## Table of density of states near the Fermi level, minimum optical phonon frequency, formation energy and maximum zone-centre phonon frequency without LO shift for crystals of space group P2/m

Calculated values of the density of states near the Fermi level, minimum optical phonon frequency, formation energy and maximum zone-centre phonon frequency without LO shift follow for 12 crystals of space group P2/m. The method is PBE+D3(BJ), and the program is the unnamed code.

| crystal | DOS within 0.2 eV of the Fermi level (states/eV per atom) | min. optical phonon at Γ (cm⁻¹) | formation energy (eV/atom) | max. phonon at Γ, no LO shift (cm⁻¹) |
|---|---|---|---|---|
| TiSnS4 | 0.161 | -85 | -0.907 | 351.64 |
| In4Te3S3 | 0.194 | -83 | -0.392 | 260.43 |
| ZrSnSe4 | 0.236 | 34 | -0.797 | 243.45 |
| HfTaSe4 | 0.344 | 77 | -1.036 | 244.67 |
| TaSnS4 | 0.407 | 35 | -0.802 | 342.65 |
| VPtS4 | 0.422 | -124 | -0.614 | 335.57 |
| VSnS4 | 0.444 | -68 | -0.655 | 334.38 |
| TiSnTe4 | 0.520 | 45 | -0.375 | 246.43 |
| PtReS4 | 0.529 | 100 | -0.339 | 376.96 |
| PtMoS4 | 0.554 | -72 | -0.436 | 351.59 |
| NbPtSe4 | 0.611 | -127 | -0.444 | 240.97 |
| NbPtTe4 | 0.645 | -73 | -0.242 | 212.84 |

Highest value of maximum zone-centre phonon frequency without LO shift: PtReS4, 376.96 cm⁻¹. Lowest value: NbPtTe4, 212.84 cm⁻¹. The maximum zone-centre phonon frequency without LO shift does not follow the density of states near the Fermi level in any evident way in this table. Compare TiSnTe4 and PtReS4: density of states near the Fermi level 0.520 states/eV per atom and 0.529 states/eV per atom, maximum zone-centre phonon frequency without LO shift 246.43 cm⁻¹ and 376.96 cm⁻¹. The first pair is close, the second is not.

Convention: a minus sign on a phonon frequency marks it as imaginary. Any such value means that the structure, as given, is not stable.